Volume per atom and density of crystals of space group P-4m2

Calculated volume per atom and density are tabulated for 13 crystals of space group P-4m2. Calculations were done with PBE in the unnamed code. No calculation was needed for the mean atomic mass, which follows directly from the formula. Densities from PBE are usually slightly too low, since the volumes it gives are usually slightly larger than measured.

```
crystal    volume per atom (Å³)  mean atomic mass (u)  density (g/cm³)
InReSb2Te                  28.4                   134            7.866
Cd3HgTe4                   36.4                   131            5.982
Cd3Te2                     41.1                   118            4.792
AlIn3Sb4                   34.8                   107            5.122
Cd4Se                      28.2                   106            6.225
ZnCd5Se6                   28.6                    92            5.324
ZnBe2Te5                   28.2                    90            5.308
GaIn3As4                   28.1                    89            5.277
Mg3CdTe4                   34.9                    87            4.137
Si2GeSn                    24.9                    62            4.130
LaO4                       22.0                    41            3.057
ZrTi3O8                    12.4                    30            4.056
Be4Se                      19.2                    23            1.990
```

A tendency is seen: as the mean atomic mass rises, the density mostly rises with it. The trend is not followed by Cd3Te2 and ZnCd5Se6. The mean atomic mass of Cd3Te2 is higher (118 u, against 92 u for ZnCd5Se6), while the density of Cd3Te2, at 4.792 g/cm³, is lower than the 5.324 g/cm³ of ZnCd5Se6.

The density of Cd3Te2 is below that of ZnCd5Se6 in spite of heavier atoms. This follows from the larger volume per atom of Cd3Te2, 41.1 Å³ against 28.6 Å³, since density equals mean atomic mass divided by volume per atom. Of all entries, InReSb2Te has the highest density (7.866 g/cm³) and Be4Se the lowest (1.990 g/cm³).